Here we give the densities of states near the Fermi level of 11 crystals of two elements. The values come from PBE+SOC calculations in VASP 6.6.1. We did not relax the structures again. They had been relaxed with PBEsol before. The mean atomic mass comes from the formula alone, not from the calculations.

| crystal | structure | mean atomic mass (u) | DOS within 0.2 eV of the Fermi level (states/eV per atom) |
|---|---|---|---|
| PtRh | I4_1/amd | 149 | 1.631 |
| RhO2 | rutile | 45 | 0.602 |
| Al3W2 | I4/mmm | 90 | 0.494 |
| IrO2 | rutile | 75 | 0.459 |
| SiC | P3m1 | 20 | 0.320 |
| LaPd3 | Cu3Au type | 115 | 0.237 |
| GePb4 | R-3m | 180 | 0.195 |
| SiSn | P3m1 | 73 | 0.179 |
| Si3Sn5 | P3m1 | 85 | 0.161 |
| SnPb | Pmma | 163 | 0.139 |
| TaN | WC type | 97 | 0.024 |

In this table, the mean atomic mass and the density of states near the Fermi level show no clear relation.